Results for crystals of two elements: volumes per atom

The table lists the volumes per atom of 17 crystals of two elements, calculated with vdW-DF in VASP. The mean atomic mass is simply worked out from the formula, not obtained from the calculations.

| crystal | structure | mean atomic mass (u) | volume per atom (Å³) |
|---|---|---|---|
| Al2O3 | R-3c | 20.4 | 8.9 |
| BN | R3m | 12.4 | 9.6 |
| NiO | rock salt | 37.3 | 9.8 |
| TiO2 | P4_2/mnm | 26.6 | 10.9 |
| TiSi2 | Fddd | 34.7 | 14.8 |
| ScF3 | ReO3 type | 25.5 | 17.3 |
| ScAl3 | Cu3Au type | 31.5 | 17.8 |
| TaF3 | ReO3 type | 59.5 | 18.1 |
| Li2Se | antifluorite | 31.0 | 18.6 |
| AuPd | rock salt | 151.7 | 20.4 |
| GaP | wurtzite | 50.3 | 21.7 |
| Au2Pb | cubic Laves | 200.4 | 23.8 |
| SnS2 | CdI2 type | 60.9 | 25.6 |
| CdS | wurtzite | 72.2 | 27.5 |
| PbSe | rock salt | 143.1 | 31.7 |
| HgSe | zinc blende | 139.8 | 32.8 |
| InTe | rock salt | 121.2 | 33.6 |

Crystals with a higher mean atomic mass tend to have a larger volume per atom as well, though not without exception. Compare AuPd with CdS: the mean atomic mass is higher for AuPd (151.7 u) than for CdS (72.2 u), while the volume per atom of AuPd (20.4 Å³) is smaller than that of CdS (27.5 Å³). This is an exception to the tendency. The largest volume per atom belongs to InTe, at 33.6 Å³. The smallest volume per atom belongs to Al2O3, at 8.9 Å³. The 3 crystals that contain oxygen have a mean volume per atom of 9.9 Å³. For the others, the mean is 22.4 Å³.